Computed data for point defects in crystals that contain tin: maximum shift of a host atom and outward shift of the neighbours

For 10 point defects in crystals that contain tin, the table gives the maximum shift of a host atom and outward shift of the neighbours as calculated with PET-OMAD-S in UPET.

| crystal | crystal structure | defect | max. shift of a host atom (Å) | mean outward shift of neighbours (Å) |
|---|---|---|---|---|
| Si5GeSnC | Cm | Ge-on-C antisite, cell of 32 atoms | 0.40 | 0.38 |
| Nb2SnC | P6_3/mmc | C vacancy, cell of 31 atoms | 0.03 | -0.01 |
| In3Au2Sn | R3m | Au-on-In antisite (site 1 of 3), cell of 24 atoms | 0.14 | 0.06 |
| SiGe5Sn2 | R3m | Si vacancy, cell of 31 atoms | 0.47 | -0.34 |
| Si5Sn | P2_1/m | Si vacancy (site 1 of 5), cell of 23 atoms | 0.84 | -0.46 |
| SiGeSn | P3m1 | Ge vacancy (next to 4 Sn), cell of 23 atoms | 0.44 | -0.43 |
| ZrSnSe2S2 | Cm | S-on-Sn antisite, cell of 24 atoms | 0.28 | -0.12 |
| Si3Ge3SnC | P3m1 | C-on-Si antisite (site 1 of 3), cell of 32 atoms | 0.30 | -0.27 |
| Si5Sn2C | Cmm2 | Si vacancy (site 1 of 3), cell of 31 atoms | 0.57 | -0.32 |
| LaSn3 | Cu3Au type | La vacancy, cell of 31 atoms | 0.13 | -0.13 |

In the table, the largest outward shift of the neighbours belongs to the Ge-on-C antisite in Si5GeSnC (0.38 Å) and the smallest outward shift of the neighbours to the Si vacancy in Si5Sn (-0.46 Å). A larger outward shift of the neighbours mostly goes with a smaller maximum shift of a host atom. Compared with the La vacancy in LaSn3, the Ge-on-C antisite in Si5GeSnC has the larger outward shift of the neighbours (0.38 Å against -0.13 Å), yet its maximum shift of a host atom is larger, at 0.40 Å against 0.13 Å.